**Computed values of bulk modulus and formation energy for crystals that contain silver**

Values of bulk modulus and formation energy are given for 16 crystals that contain silver. All were obtained from PET-MAD-S 1.6 calculations performed with UPET.

| crystal | structure | bulk modulus (GPa) | formation energy (eV/atom) |
|---|---|---|---|
| AlCu2Ag | P-3m1 | 113.10 | −0.0021 |
| LuAgS2 | R-3m | 84.99 | −1.5413 |
| LiAg3Pd2H4 | Amm2 | 73.47 | −0.0526 |
| YAgS2 | P-42_1m | 70.41 | −1.6019 |
| Ca3Ag3AsP2 | P-6 | 66.90 | −0.8840 |
| LiAgPdH2 | Cmcm | 63.83 | −0.1897 |
| In8CuAg3 | C222 | 58.69 | −0.0226 |
| In5Ag4Sn3 | Cm | 57.31 | 0.0113 |
| InTlAg2S4 | I-4 | 53.41 | −0.4233 |
| TlCdAg2 | Pmm2 | 52.63 | 0.0576 |
| BaCaAg2Si2 | Pmm2 | 50.95 | −0.3289 |
| Cu3AgBr4 | P-43m | 45.93 | −0.4376 |
| Ag3AsSe4 | Pmn2_1 | 38.45 | −0.1183 |
| Cs2InAgClF5 | I4mm | 33.86 | −2.4639 |
| Na4Ag2SbAs | Amm2 | 26.67 | −0.4578 |
| Ag3TeC3S2N3 | Cm | 23.64 | 0.2423 |

The values show no systematic dependence of the bulk modulus on the formation energy.